## Computed degree of spin polarisation near the Fermi level and Fermi velocity for crystals that contain platinum

We calculated the degree of spin polarisation near the Fermi level and Fermi velocity of 8 crystals that contain platinum using rSCAN as implemented in GPAW 26.7.0, and the results are collected in the following table. The geometries were taken from earlier relaxations performed with PBEsol. Unlike the other columns, the mean atomic mass was obtained from the formula rather than from the calculations.

| crystal | structure | degree of spin polarisation (%) | mean Fermi velocity (×10⁵ m/s) | mean atomic mass (u) |
|---|---|---|---|---|
| VPtSi | half-Heusler | 100 | 1.9 | 91.4 |
| Fe2CoPt | Pmmm | 68 | 3.4 | 91.4 |
| FeCoPt | P3m1 | 65 | 3.3 | 103.3 |
| CoNiPtRu | Pmmm | 19 | 3.9 | 103.4 |
| FeNiPt2 | P4/mmm | 54 | 4.6 | 126.2 |
| FeAuPt2 | P4/mmm | 59 | 4.0 | 160.7 |
| CePt | CsCl type | 69 | 2.0 | 167.6 |
| CePt | Cmcm | 65 | 1.3 | 167.6 |

The degree of spin polarisation near the Fermi level is highest for VPtSi (100 %) and lowest for CoNiPtRu (19 %). In general, a higher Fermi velocity goes along with a lower degree of spin polarisation near the Fermi level in this set. For CePt (CsCl type) and CePt (Cmcm) the tendency does not hold. With 2.0 ×10⁵ m/s, the Fermi velocity of CePt (CsCl type) is higher than the 1.3 ×10⁵ m/s of CePt (Cmcm), yet its degree of spin polarisation near the Fermi level, 69 %, is higher than 65 %.